### Overview of the calculated formation energy, density and density of states near the Fermi level of crystals that contain nitrogen

The formation energy, density and density of states near the Fermi level reported here for 8 crystals that contain nitrogen are calculated values. They were obtained with the unnamed code, using PBE. The column for the mean atomic mass contains no calculated results, since this quantity is determined by the formula.

```
crystal,structure,formation energy (eV/atom),mean atomic mass (u),density (g/cm³),DOS within 0.2 eV of the Fermi level (states/eV per atom)
V2MoN3,Immm,-0.6527,40,7.2,0.849
Zn2Fe6BN,P4/mmm,-0.0290,49,7.5,0.896
Al4SbAs2N,R3m,-0.2482,49,3.8,0.083
Zr2Nb3N5,R-3m,-1.2744,53,7.8,0.436
Nb3Ru2N5,R-3m,-0.3307,55,8.8,0.325
Ni3RuN,C2/m,0.1746,58,8.9,0.794
Lu2Sc6CN,Fm-3m,-0.3370,65,5.3,1.723
Nb2WCN2,P3m1,-0.7558,68,10.5,0.187
```

The formation energy ranges from -1.2744 eV/atom for Zr2Nb3N5 to 0.1746 eV/atom for Ni3RuN. For the crystals in the table, the density of states near the Fermi level gives no clear indication of the formation energy. When the crystals are divided according to whether they contain niobium, the mean formation energy is -0.7870 eV/atom for the 3 that do and -0.2185 eV/atom for those that do not.

With PBE, volumes tend to be slightly overestimated, and densities correspondingly slightly underestimated.